### Germanium-doped crystals: change in volume per atom, distance to the site's neighbours and substitution energy

The table lists change in volume per atom, distance to the site's neighbours and substitution energy for 18 germanium-doped crystals, all calculated with PBE in the unnamed plane-wave code.

```json
[
  {"crystal": "Sc2InN3", "crystal structure": "Immm", "defect": "Ge-doped, cell of 30 atoms", "change in volume (%)": 5.95, "mean distance to neighbours (Å)": 2.5517, "substitution energy (eV)": 5.39},
  {"crystal": "GaN", "crystal structure": "wurtzite", "defect": "Ge-doped, cell of 36 atoms", "change in volume (%)": 1.07, "mean distance to neighbours (Å)": 1.9222, "substitution energy (eV)": 2.08},
  {"crystal": "Rb3As", "crystal structure": "P6_3/mmc", "defect": "Ge-doped, cell of 24 atoms", "change in volume (%)": 2.22, "mean distance to neighbours (Å)": 3.8904, "substitution energy (eV)": 1.81},
  {"crystal": "TaNbP2", "crystal structure": "Imm2", "defect": "Ge-doped, cell of 36 atoms", "change in volume (%)": 0.59, "mean distance to neighbours (Å)": 2.6014, "substitution energy (eV)": 1.75},
  {"crystal": "GaInAsP", "crystal structure": "R3m", "defect": "Ge-doped, cell of 28 atoms", "change in volume (%)": 1.03, "mean distance to neighbours (Å)": 2.5563, "substitution energy (eV)": 1.56},
  {"crystal": "Ga2InP3", "crystal structure": "Cm", "defect": "Ge-doped, −3.6% biaxial strain in the (11-20) plane, cell of 24 atoms", "change in volume (%)": 0.82, "mean distance to neighbours (Å)": 2.4638, "substitution energy (eV)": 1.47},
  {"crystal": "NaSnP", "crystal structure": "Cmc2_1", "defect": "Ge-doped, +1% biaxial strain in the (10-10) plane, cell of 24 atoms", "change in volume (%)": 0.83, "mean distance to neighbours (Å)": 2.8656, "substitution energy (eV)": 1.22},
  {"crystal": "ZnSnP2", "crystal structure": "P-4m2", "defect": "Ge-doped, cell of 32 atoms", "change in volume (%)": 0.77, "mean distance to neighbours (Å)": 2.5420, "substitution energy (eV)": 1.19},
  {"crystal": "AlGaPN", "crystal structure": "R3m", "defect": "Ge-doped, cell of 28 atoms", "change in volume (%)": 2.15, "mean distance to neighbours (Å)": 2.4943, "substitution energy (eV)": 1.09},
  {"crystal": "ZnCdAs4", "crystal structure": "F222", "defect": "Ge-doped, cell of 24 atoms", "change in volume (%)": 0.21, "mean distance to neighbours (Å)": 2.5648, "substitution energy (eV)": 1.03},
  {"crystal": "CrAl10W", "crystal structure": "P312", "defect": "Ge-doped, cell of 36 atoms", "change in volume (%)": 0.23, "mean distance to neighbours (Å)": 2.8134, "substitution energy (eV)": 0.78},
  {"crystal": "Al3Cu2", "crystal structure": "P-3m1", "defect": "Ge-doped, +1.6% biaxial strain in the (0001) plane, cell of 45 atoms", "change in volume (%)": 0.42, "mean distance to neighbours (Å)": 2.7997, "substitution energy (eV)": 0.73},
  {"crystal": "Cs3Sb2Br9", "crystal structure": "P-3m1", "defect": "Ge-doped, cell of 28 atoms", "change in volume (%)": -2.74, "mean distance to neighbours (Å)": 2.7517, "substitution energy (eV)": 0.70},
  {"crystal": "TiCoNiSi6", "crystal structure": "P3m1", "defect": "Ge-doped, cell of 36 atoms", "change in volume (%)": 0.63, "mean distance to neighbours (Å)": 2.6187, "substitution energy (eV)": 0.62},
  {"crystal": "GaInSbAs", "crystal structure": "R3m", "defect": "Ge-doped, cell of 28 atoms", "change in volume (%)": -1.94, "mean distance to neighbours (Å)": 2.5816, "substitution energy (eV)": 0.40},
  {"crystal": "TiPt3Si4", "crystal structure": "Pm", "defect": "Ge-doped, cell of 32 atoms", "change in volume (%)": 0.69, "mean distance to neighbours (Å)": 2.6837, "substitution energy (eV)": 0.28},
  {"crystal": "TiAl10Mo", "crystal structure": "R-3", "defect": "Ge-doped, cell of 48 atoms", "change in volume (%)": 0.02, "mean distance to neighbours (Å)": 2.8391, "substitution energy (eV)": 0.24},
  {"crystal": "SrSi2", "crystal structure": "P4_132", "defect": "Ge-doped, cell of 24 atoms", "change in volume (%)": 0.71, "mean distance to neighbours (Å)": 2.4778, "substitution energy (eV)": -0.08}
]
```

Of the crystals in the table, Ge-doped Sc2InN3 has the largest change in volume per atom, 5.95 %, and Ge-doped Cs3Sb2Br9 the smallest change in volume per atom, -2.74 %. A tendency is clear: where the change in volume per atom is larger, the substitution energy is mostly higher too. Against the trend, the substitution energy of Ge-doped SrSi2 (-0.08 eV) is lower than that of Ge-doped ZnCdAs4 (1.03 eV), even though the change in volume per atom of Ge-doped SrSi2 is larger, 0.71 % against 0.21 %. Likewise, Ge-doped AlGaPN has a larger change in volume per atom than Ge-doped TaNbP2 (2.15 % vs. 0.59 %), and still the substitution energy of Ge-doped AlGaPN, 1.09 eV, is lower than that of Ge-doped TaNbP2, 1.75 eV. On average, the change in volume per atom is 3.06 % for the 3 crystals that contain nitrogen and 0.30 % for the others.

All defects here are neutral. Their energies refer to atoms exchanged with the pure elements.